Minimum direct gap and ionisation energy of films with (001) faces

Below are 12 films with (001) faces. The minimum direct gap and ionisation energy shown for them are PBE results from VASP. The atoms were not relaxed in these runs. That step had been done before, with PBEsol.

\begin{tabular}{lrrrr}
\hline
crystal & crystal structure & film & minimum direct gap (eV) & ionisation energy (eV) \\
\hline
ZrGeO4(001) & I4\_1/a & 5.3 Å & 3.9 & 7.4 \\
Al2Ge2O7(001) & C2/c & 9.1 Å & 3.5 & 8.0 \\
HfO2(001) & Pbca & 15.1 Å & 3.5 & 7.2 \\
MgS(001) & – & 10 Å, Mg at the surface & 3.3 & 5.6 \\
AlH3(001) & Pnnm & 8.6 Å & 2.4 & 5.7 \\
Ge(001) & P4\_32\_12 & 5.3 Å, H-capped & 2.1 & 5.2 \\
Mg2Cd3O5(001) & – & 12 Å, Mg at the surface & 1.4 & 4.9 \\
SnSO(001) & P2\_13 & 8.6 Å & 0.7 & 6.0 \\
InSb(001) & Pa-3 & 7.9 Å & 0.7 & 4.4 \\
LiMgN(001) & Pnma & 7.5 Å & 0.4 & 2.8 \\
Hg2P3Cl(001) & C2/c & 11.2 Å & 0.4 & 5.1 \\
RuP4(001) & P-1 & 11.6 Å & 0.3 & 4.9 \\
\hline
\end{tabular}

ZrGeO4(001) has the largest minimum direct gap here, 3.9 eV. RuP4(001) has the smallest, 0.3 eV. The minimum direct gap and the ionisation energy tend to move together. A larger minimum direct gap usually comes with a higher ionisation energy. There can be exceptions. Ge(001) and SnSO(001) break the pattern. The minimum direct gap of Ge(001) is larger: 2.1 eV against 0.7 eV. But its ionisation energy is lower: 5.2 eV against 6.0 eV. Take the 3 crystals that contain germanium as one group. Their minimum direct gap averages 3.2 eV. Everything else averages 1.5 eV.